For 10 nitrogen vacancies we calculated the defect formation energy, outward shift of the neighbours and maximum shift of a host atom with PET-OMat-S, using UPET, and collected the results in the table below.

```
crystal      crystal structure                                                                 defect  defect formation energy (eV)  mean outward shift of neighbours (Å)  max. shift of a host atom (Å)
Si3N4                   P6_3/m                              N vacancy (site 1 of 2), cell of 41 atoms                           4.6                                 -0.05                           0.06
Ga3AlN4                     Cm                              N vacancy (site 3 of 4), cell of 31 atoms                           3.2                                 -0.02                           0.10
MgSiN2                  Pna2_1                              N vacancy (site 2 of 2), cell of 31 atoms                           4.4                                 -0.02                           0.06
Y2AlGa2InN6                 P1                              N vacancy (site 6 of 6), cell of 35 atoms                           2.1                                 -0.01                           0.27
GaN                   wurtzite  N vacancy, +3.6% biaxial strain in the (0001) plane, cell of 35 atoms                           2.8                                  0.00                           0.08
Hf3TiN4                   C2/m                              N vacancy (site 4 of 5), cell of 47 atoms                           3.4                                  0.02                           0.05
SiGeSnN4                    Pm                              N vacancy (site 4 of 8), cell of 27 atoms                           4.4                                  0.02                           0.08
TaNbCN                    Pmm2                                            N vacancy, cell of 31 atoms                           4.1                                  0.03                           0.04
ZrHf7CN7                    Cm                              N vacancy (site 1 of 7), cell of 31 atoms                           3.3                                  0.04                           0.07
Sc3AlInN5                  R3m                              N vacancy (site 5 of 5), cell of 29 atoms                           3.7                                  0.08                           0.10
```

In this table the outward shift of the neighbours and the defect formation energy show no clear relation.

Defect energies in this set are for neutral defects, with atoms exchanged with the pure elements.